For 8 crystals of space group Amm2 that contain cobalt, net spin moment per atom, formation energy and volume per atom as calculated with PBE using VASP 6.6.1. Mean atomic mass comes from the formula alone. As PBE typically gives slightly larger volumes than measured, the densities are slightly low.

| crystal | mean atomic mass (u) | net moment per atom (μB) | formation energy (eV/atom) | volume per atom (Å³) |
|---|---|---|---|---|
| NaCo3C | 42.36 | 0.000 | 0.329 | 11.14 |
| TiCoNi2 | 56.05 | 0.206 | -0.391 | 11.64 |
| TaVCr2Co2 | 75.62 | 0.000 | -0.112 | 12.58 |
| NbAlCo | 59.61 | 0.002 | -0.377 | 14.16 |
| ZrTaV2Co2 | 81.99 | 0.000 | -0.222 | 14.47 |
| ScAlCo | 43.62 | 0.049 | -0.477 | 15.50 |
| ZrCoRe | 112.12 | 0.000 | -0.323 | 15.72 |
| Cd3CoSe4 | 89.01 | 0.375 | -0.420 | 27.59 |

Net spin moment per atom tends to fall as formation energy rises in this table. An exception is TiCoNi2: its formation energy is higher than that of ScAlCo (-0.391 eV/atom against -0.477 eV/atom), yet its net spin moment per atom is larger (0.206 μB against 0.049 μB). NaCo3C has the highest formation energy (0.329 eV/atom), and ScAlCo has the lowest formation energy (-0.477 eV/atom).